# Calculated elastic constant C11 and minimum optical phonon frequency of crystals of space group F-43m

We calculated the elastic constant C11 and minimum optical phonon frequency of 11 crystals of space group F-43m with PBE, using SIESTA, and collected the results in this table. The mean atomic mass is taken from the formula rather than from the calculations.

| crystal | C11 (GPa) | mean atomic mass (u) | min. optical phonon at Γ (cm⁻¹) |
|---|---|---|---|
| Ca2LiGe | 25.18 | 39.93 | 96 |
| LiIn2Ge | 26.34 | 77.30 | 69 |
| LiCd2Ge | 44.87 | 76.10 | 91 |
| NaLiSiH6 | 51.71 | 7.12 | -99 |
| CaLiAlAg | 54.12 | 45.47 | 110 |
| NaIn5S8 | 58.53 | 60.97 | 32 |
| LiMgAuSn | 71.94 | 86.73 | 107 |
| LiMgPdSn | 97.79 | 64.09 | 122 |
| LiMgPtSn | 114.90 | 86.26 | 115 |
| Cu2PdSn | 121.97 | 88.06 | 126 |
| NiCu2Sn | 138.11 | 76.12 | 139 |

Among these, NiCu2Sn has the highest minimum optical phonon frequency (139 cm⁻¹) and NaLiSiH6 has the lowest minimum optical phonon frequency (-99 cm⁻¹). The minimum optical phonon frequency and the elastic constant C11 mostly move together, so a higher minimum optical phonon frequency usually means a higher elastic constant C11. Ca2LiGe and NaLiSiH6 go against the trend. With 96 cm⁻¹ against -99 cm⁻¹, Ca2LiGe has the higher minimum optical phonon frequency, yet its elastic constant C11 of 25.18 GPa is lower than the 51.71 GPa of NaLiSiH6. On average, the minimum optical phonon frequency is 122 cm⁻¹ for the 5 crystals that contain tin and 50 cm⁻¹ for the rest.

Heads-up on the phonon frequencies: negative entries mark imaginary frequencies, which show that the structure is unstable in this form.